# Crystals of three elements and their entropy at 298 K and volume per atom

For 6 crystals of three elements we compute the entropy at 298 K and volume per atom with PBEsol, using Quantum ESPRESSO, and collect the results in the table below.

```
crystal  structure  entropy at 298 K (J/(K·mol of atoms))  volume per atom (Å³)
HgZnTe2      P-4m2                                     47                31.178
GaAlSb2      P-4m2                                     36                28.773
Al2CuAu       P2/m                                     35                14.857
LiGa2Ir    Heusler                                     33                13.566
CuPN2        I-42d                                     16                 9.459
ScHfB4        Pmmm                                     12                 9.770
```

The entropy at 298 K and the volume per atom largely move together: where the entropy at 298 K is higher, the volume per atom is usually larger too. Compare CuPN2 with ScHfB4. The entropy at 298 K of CuPN2 is higher (16 J/(K·mol of atoms) against 12 J/(K·mol of atoms)), while its volume per atom is smaller (9.459 Å³ against 9.770 Å³). For the volume per atom, HgZnTe2 marks the upper end of the table at 31.178 Å³, and CuPN2 marks the lower end at 9.459 Å³.